Calculated volume per atom and elastic constant C13 for crystals of space group R3m

Calculated volume per atom and elastic constant C13 are given for 9 crystals of space group R3m. The calculations were done with PBE in VASP.

| crystal | volume per atom (Å³) | C13 (GPa) |
|---|---|---|
| MgCdTe2 | 35.35 | 22.7 |
| AlInAs2 | 26.43 | 29.6 |
| Ta3C2 | 12.94 | 179.1 |
| Al2Ga3As4P | 23.08 | 30.7 |
| ZnBe3Te3S | 22.06 | 28.8 |
| Mg2AsBr | 29.88 | 9.0 |
| In4AsP2N | 24.48 | 39.5 |
| GaAlSb2 | 30.14 | 22.8 |
| AlInHgO4 | 12.94 | 117.0 |

The elastic constant C13 and the volume per atom tend to move in opposite directions. A higher elastic constant C13 is mostly found with a smaller volume per atom. One exception is In4AsP2N compared with ZnBe3Te3S: In4AsP2N has the higher elastic constant C13 of the two (39.5 GPa against 28.8 GPa), yet its volume per atom is larger (24.48 Å³ against 22.06 Å³).

It is known that PBE usually gives slightly larger volumes than measured. The densities are thus slightly too low.